Calculated mean nearest-neighbour distance and density of crystals of three elements

The table lists the mean nearest-neighbour distance and density of 6 crystals of three elements, calculated with PET-OMAD-S in UPET 0.3.1. The mean atomic mass is not a calculated result but follows from the chemical formula.

| crystal | structure | mean nearest-neighbour distance (Å) | mean atomic mass (u) | density (g/cm³) |
|---|---|---|---|---|
| CdHgAs4 | F222 | 2.529 | 102.1 | 6.763 |
| HfMo3N4 | C2/m | 2.164 | 65.3 | 10.566 |
| ZrMo3N4 | P-3m1 | 2.169 | 54.4 | 8.785 |
| InSiB | P6_3/mmc | 2.386 | 51.2 | 4.985 |
| TaNbO5 | Cmmm | 1.907 | 50.6 | 4.460 |
| VSi5C6 | P-4m2 | 1.893 | 22.0 | 3.461 |

VSi5C6 sits at the bottom of the density range with 3.461 g/cm³, and HfMo3N4 at the top with 10.566 g/cm³. Across the table, a higher density and a higher mean atomic mass generally occur together.

Exceptions exist. One is HfMo3N4, whose density of 10.566 g/cm³ is higher than the 6.763 g/cm³ of CdHgAs4, while its mean atomic mass of 65.3 u is lower than the 102.1 u of CdHgAs4. The atoms in CdHgAs4 take up more room than those in HfMo3N4, at 25.07 Å³ per atom against 10.26 Å³. That is why CdHgAs4 is the less dense crystal despite its heavier atoms.